**Crystals that contain silicon: formation energy and minimum direct gap**

We ran LDA in VASP 6.6.1 on 17 crystals that contain silicon. What came out is the formation energy and minimum direct gap you see in the table.

```
crystal               formation energy (eV/atom)  minimum direct gap (eV)
ZrSi2O6 (C222)                             -3.23                    5.094
HfSi3O8 (P3m1)                             -3.18                    4.424
HfSi2SnO8 (Pmmm)                           -2.93                    1.995
Ba3VGa3Si2O14 (P321)                       -2.90                    1.975
HfSiGeO6 (P2)                              -2.84                    4.500
Si2GeSnO8 (Pmmm)                           -2.50                    2.590
SnSiO4 (I-4m2)                             -2.40                    2.881
SiGeSn2O8 (I-4)                            -2.22                    1.904
SiCO4 (P-6m2)                              -2.00                    5.391
TiSiN2O (Cc)                               -1.99                    2.507
SiGeN2O (Cm)                               -1.42                    3.653
Li2MgSiSe3S (Cm)                           -1.04                    2.533
Si4GePbN8 (R3m)                            -0.64                    1.095
SiSeS (P3m1)                               -0.52                    1.362
OsSi (P2_13)                               -0.40                    0.555
SiGe3 (P-4m2)                               0.01                    0.591
SiGe (Imm2)                                 0.02                    0.352
```

Which crystal has the highest formation energy? That's SiGe, at 0.02 eV/atom. The lowest belongs to ZrSi2O6, at -3.23 eV/atom. Put the formation energy next to the minimum direct gap. Mostly, when one goes up, the other goes down. But look at SiCO4 and HfSi2SnO8. SiCO4 has the higher formation energy, -2.00 eV/atom against -2.93 eV/atom. Yet its minimum direct gap is larger: 5.391 eV against 1.995 eV. Split the table. The 11 crystals that contain oxygen have a mean formation energy of -2.51 eV/atom. The others have -0.43 eV/atom. The formation energy of SiCO4 is -2.00 eV/atom. For TiSiN2O it's -1.99 eV/atom. Almost the same. But the minimum direct gap is 5.391 eV for one and 2.507 eV for the other.

These results say nothing about whether the crystals can be made. Some of them have only been proposed on paper.